## Calculated Young's modulus and bulk modulus of crystals of four elements

Below are Young's modulus and bulk modulus for 11 crystals of four elements. These are calculated values, obtained with PET-OMat-S in UPET. Whether every crystal here can be made is not shown by these calculations. Some are known only on paper.

```
crystal	Young's modulus (GPa)	bulk modulus (GPa)
BaSrIn4Bi4 (P-3m1)	39	29.37
CoAg2SiTe4 (I-4)	36	44.54
Zn4TeSeS2 (P1)	71	56.63
Al7Sb3AsP3 (P1)	93	64.14
Co3NiAu2Sn2 (Fmmm)	156	145.29
Al6Co2Ni3Cu (Pmm2)	193	154.67
TiAl2Co2W (Pm)	271	167.03
Ta4Al3Co8Ag (I4/mmm)	166	183.62
FeCoNi9Pt (P3m1)	234	188.67
TaV4FeO12 (Cmmm)	263	216.82
Ta4WMo3N8 (C2/m)	519	342.72
```

Ta4WMo3N8 has the highest bulk modulus in the table, at 342.72 GPa. BaSrIn4Bi4 has the lowest, at 29.37 GPa. Crystals with a higher Young's modulus mostly have a higher bulk modulus as well. An exception: TiAl2Co2W has a higher Young's modulus than FeCoNi9Pt (271 GPa against 234 GPa), yet its bulk modulus of 167.03 GPa is lower than the 188.67 GPa of FeCoNi9Pt. The mean bulk modulus is 247.72 GPa for crystals that contain tantalum, of which there are 3. For the rest it is 106.29 GPa.